The table lists the density, band gap and mean nearest-neighbour distance of 8 crystals of space group I4/mmm that contain oxygen. All values come from calculations with vdW-DF-cx in SIESTA 5.4.2.

| crystal | density (g/cm³) | band gap (eV) | mean nearest-neighbour distance (Å) |
|---|---|---|---|
| Pb4Bi2O | 10.2 | 0.00 | 2.7675 |
| La2CuO4 | 7.2 | 0.00 | 2.1445 |
| Pb3SeO2 | 9.1 | 0.00 | 2.5716 |
| Ca4Bi2O | 5.4 | 0.86 | 2.6885 |
| Sr2TiO4 | 5.0 | 2.00 | 2.1079 |
| Ca3SeO2 | 3.5 | 2.29 | 2.3892 |
| BaO2 | 5.7 | 2.32 | 1.8966 |
| SrO2 | 4.7 | 2.78 | 1.8787 |

In most pairs of crystals, the one with the larger band gap has the smaller mean nearest-neighbour distance. Ca4Bi2O runs against this trend. Its band gap is larger than that of La2CuO4 (0.86 eV against 0.00 eV), yet its mean nearest-neighbour distance is larger (2.6885 Å against 2.1445 Å).